# Crystals of space group Imm2, computed maximum zone-centre phonon frequency without LO shift, transverse speed of sound and shear modulus

Calculations with Stillinger-Weber in LAMMPS 22 Jul 2025 gave maximum zone-centre phonon frequency without LO shift, transverse speed of sound and shear modulus for 20 crystals of space group Imm2. The results are listed below.

| crystal | max. phonon at Γ, no LO shift (cm⁻¹) | transverse speed of sound (km/s) | shear modulus (GPa) |
|---|---|---|---|
| Hg5Te4Se | 202.47 | 1.36 | 15.0 |
| ZnHg4Te5 | 256.60 | 1.41 | 15.4 |
| Hg5Te2Se2S | 329.91 | 1.43 | 16.7 |
| Hg5TeSe4 | 213.84 | 1.46 | 17.5 |
| Zn2Hg3Te4Se | 269.44 | 1.54 | 17.2 |
| Hg7Se6S | 332.74 | 1.54 | 19.5 |
| CdHg2Te2S | 343.87 | 1.60 | 18.5 |
| Cd2Hg3Te3Se2 | 229.63 | 1.60 | 18.6 |
| ZnCdHgTe3 | 257.82 | 1.64 | 17.8 |
| Hg7SeS6 | 347.12 | 1.73 | 23.3 |
| Zn3Hg2Se5 | 322.38 | 1.87 | 23.3 |
| Cd5Te4Se | 232.57 | 1.92 | 21.5 |
| ZnCd2Hg2Se5 | 303.44 | 1.92 | 24.8 |
| Cd3Te2Se | 236.78 | 1.98 | 22.9 |
| Cd4HgSe5 | 256.11 | 2.13 | 28.4 |
| Cd5TeSe4 | 254.57 | 2.20 | 28.1 |
| Zn3Te2Se | 311.06 | 2.26 | 28.3 |
| Cd2HgSeS2 | 367.69 | 2.30 | 32.1 |
| Cd2HgS3 | 373.85 | 2.47 | 35.2 |
| Zn3Cd4S7 | 456.48 | 2.81 | 36.0 |

Sorted by transverse speed of sound, the crystals show a mostly rising shear modulus. A crystal with a higher transverse speed of sound usually has a higher shear modulus. ZnCdHgTe3 does not follow this. Its transverse speed of sound is higher than that of Hg7Se6S, 1.64 km/s against 1.54 km/s. Yet its shear modulus is lower: 17.8 GPa against 19.5 GPa.